The lattice parameter c, density and mean nearest-neighbour distance of crystals of space group I-4 that contain sulfur

The entries of the following table give the lattice parameter c, density and mean nearest-neighbour distance of 8 crystals of space group I-4 that contain sulfur, as computed with CHGNet 0.3.0 in the chgnet package. Of the quantities in the table, the mean atomic mass is the one that follows from the formula rather than from a calculation.

| crystal | c (Å) | mean atomic mass (u) | density (g/cm³) | mean nearest-neighbour distance (Å) |
|---|---|---|---|---|
| Cu2HgSnS4 | 11.18 | 71.83 | 5.5 | 2.37 |
| CdCu2SnS4 | 11.24 | 60.81 | 4.7 | 2.37 |
| ZnCuAgSnS4 | 11.25 | 60.47 | 4.6 | 2.37 |
| Cu2ZnSnS4 | 10.87 | 54.93 | 4.5 | 2.34 |
| InCuGeS4 | 10.28 | 54.18 | 3.9 | 2.30 |
| MnCu2SnS4 | 10.95 | 53.62 | 4.3 | 2.34 |
| MgCu2SnS4 | 11.20 | 49.79 | 3.9 | 2.35 |
| ZnAlGaS4 | 10.58 | 41.48 | 3.2 | 2.30 |

The mean nearest-neighbour distance and the lattice parameter c broadly rise together. Where the mean nearest-neighbour distance is larger, the lattice parameter c is usually larger too. The trend does not hold for every pair. For Cu2HgSnS4 the mean nearest-neighbour distance is 2.37 Å, larger than the 2.35 Å of MgCu2SnS4, but the lattice parameter c of Cu2HgSnS4 is 11.18 Å, which is smaller than the 11.20 Å found for MgCu2SnS4. The lattice parameter c ranges from 10.28 Å for InCuGeS4 to 11.25 Å for ZnCuAgSnS4.